## Point defects in crystals that contain oxygen: maximum atomic spin moment, distance to the site's neighbours and change in volume per atom

This table holds calculated maximum atomic spin moment, distance to the site's neighbours and change in volume per atom for 17 point defects in crystals that contain oxygen. The method is r2SCAN, and the program is VASP.

<table>
<tr><th>crystal</th><th>crystal structure</th><th>defect</th><th>max. spin moment of an atom (μB)</th><th>mean distance to neighbours (Å)</th><th>change in volume (%)</th></tr>
<tr><td>YTaO4</td><td>C2/c</td><td>Ca-doped, cell of 24 atoms</td><td>0.12</td><td>2.425</td><td>0.80</td></tr>
<tr><td>KLaTi2O6</td><td>P4/mmm</td><td>8.33% N</td><td>0.54</td><td>2.037</td><td>0.93</td></tr>
<tr><td>SiO2</td><td>P4_12_12</td><td>25% Sb</td><td>0.23</td><td>1.971</td><td>9.51</td></tr>
<tr><td>SnSiO4</td><td>P2_1</td><td>Ta-doped, cell of 24 atoms</td><td>0.32</td><td>1.976</td><td>9.77</td></tr>
<tr><td>WO3</td><td>P6/mmm</td><td>11.1% Pt</td><td>0.54</td><td>1.922</td><td>-0.11</td></tr>
<tr><td>K2MoO4</td><td>spinel</td><td>12.5% V</td><td>0.24</td><td>1.721</td><td>-0.37</td></tr>
<tr><td>BaO2</td><td>I4/mmm</td><td>Y-doped, cell of 24 atoms</td><td>0.50</td><td>2.569</td><td>-1.42</td></tr>
<tr><td>HfSiO4</td><td>I4_1/amd</td><td>16.7% Al</td><td>0.12</td><td>1.722</td><td>1.22</td></tr>
<tr><td>LiNbO3</td><td>R3c</td><td>Pt-doped, cell of 40 atoms</td><td>0.37</td><td>1.989</td><td>-0.88</td></tr>
<tr><td>SiGeO4</td><td>Cmmm</td><td>25% N, +1% biaxial strain in the (001) plane</td><td>0.62</td><td>1.874</td><td>2.23</td></tr>
<tr><td>NbCrO4</td><td>I-4m2</td><td>25% N</td><td>2.21</td><td>1.955</td><td>0.71</td></tr>
<tr><td>PbTiO3</td><td>P4mm</td><td>16.7% In</td><td>0.42</td><td>2.582</td><td>0.62</td></tr>
<tr><td>LiTaO3</td><td>R3c</td><td>Ba-doped, cell of 40 atoms</td><td>0.58</td><td>2.463</td><td>4.58</td></tr>
<tr><td>ZrO2</td><td>P4_2/nmc</td><td>6.25% Ag</td><td>0.30</td><td>2.079</td><td>0.84</td></tr>
<tr><td>Ta2O5</td><td>C2/m</td><td>12.5% Sn</td><td>0.47</td><td>1.995</td><td>7.24</td></tr>
<tr><td>Zr3HfO8</td><td>P-4m2</td><td>16.7% Ta</td><td>0.70</td><td>1.986</td><td>-0.33</td></tr>
<tr><td>AlInO3</td><td>R-3</td><td>N-doped, cell of 40 atoms</td><td>0.55</td><td>2.027</td><td>0.61</td></tr>
</table>

In this table the maximum atomic spin moment and the change in volume per atom show no clear relation.